Using VASP with r2SCAN+D3(BJ), we computed the ionisation energy and band gap of 14 sheets that contain bromine, and the table reports the results.

| crystal | form | ionisation energy (eV) | band gap (eV) |
|---|---|---|---|
| MoTe4Br | 2 layers | 5.13 | 1.2 |
| InBr3 | 3 layers | 7.53 | 3.2 |
| Zn2PBr | 2 layers | 4.13 | 0.4 |
| CdBr2 | parallel, Br over Cd | 7.58 | 3.7 |
| AuBr | 3 layers | 5.50 | 2.0 |
| IrBr3 | 2 layers | 5.97 | 1.9 |
| Nb2SeS3Br4 | 3 layers | 5.73 | 1.5 |
| ZrBrN | 2 layers | 6.70 | 2.2 |
| La2GeBr2 | single layer | 4.89 | 0.7 |
| BiBr3 | single layer | 7.47 | 3.4 |
| BiBrO | 3 layers | 7.43 | 2.6 |
| NbS2Br2 | 2 layers | 5.81 | 1.8 |
| ZrPbBr6 | 3 layers | 7.21 | 3.0 |
| Mg4I5Br3 | single layer | 6.77 | 4.4 |

Of all entries, Mg4I5Br3 shows the largest band gap and Zn2PBr the smallest, at 4.4 eV and 0.4 eV respectively. A higher ionisation energy is mostly accompanied by a larger band gap in this set, though not in every case. Compared with Mg4I5Br3, InBr3 has a higher ionisation energy (7.53 eV versus 6.77 eV) but a band gap that is smaller (3.2 eV versus 4.4 eV), contrary to the general tendency. Although the ionisation energy of ZrBrN (6.70 eV) is close to that of Mg4I5Br3 (6.77 eV), their band gaps differ clearly, at 2.2 eV and 4.4 eV.